## The effective hole mass, mean nearest-neighbour distance and effective electron mass of crystals of four elements

Calculated effective hole mass, mean nearest-neighbour distance and effective electron mass are given for 12 crystals of four elements. The calculations were done with PBEsol in VASP. No calculation gives the mean atomic mass. It is read from the formula.

```
crystal       structure  hole mass (mₑ)  mean nearest-neighbour distance (Å)  electron mass (mₑ)  mean atomic mass (u)
Mg2HfTiO6        P4/mmm           1.613                               2.0694                0.28                    37
Cs3RbPb4Br12      Im-3m           0.134                               3.1769                0.19                   114
MgPbTeSe           P3m1           0.448                               2.7629                0.40                   110
YAlGa2N4            I-4           1.734                               1.9688                0.25                    39
Sc2SnPbO6          Pmm2           0.717                               2.0625                0.82                    51
Al3GaInAs5           Pm           0.166                               2.4662                0.07                    64
Ga2BAsP2          I-4m2           0.204                               2.2191                0.31                    48
SiGe2SnO8          P3m1           2.641                               1.6902                0.40                    35
MgZnHgTe3        C222_1           0.216                               2.7179                0.08                   112
ZnCd3Te3S           R3m           0.204                               2.5506                0.07                   102
ZnAlSbTe            R3m           0.183                               2.6294                0.11                    85
Sr3ZrTi2O9       P4/mmm           1.401                               2.1215                0.61                    40
```

On the whole, the mean nearest-neighbour distance is larger in crystals whose mean atomic mass is higher. The trend is not without exceptions. One exception is Sc2SnPbO6 compared with Sr3ZrTi2O9: Sc2SnPbO6 has the higher mean atomic mass of the two (51 u against 40 u), yet its mean nearest-neighbour distance is smaller (2.0625 Å against 2.1215 Å). The mean nearest-neighbour distance ranges from 1.6902 Å for SiGe2SnO8 to 3.1769 Å for Cs3RbPb4Br12. The calculations leave open whether all of these crystals can be made. Some are known only on paper.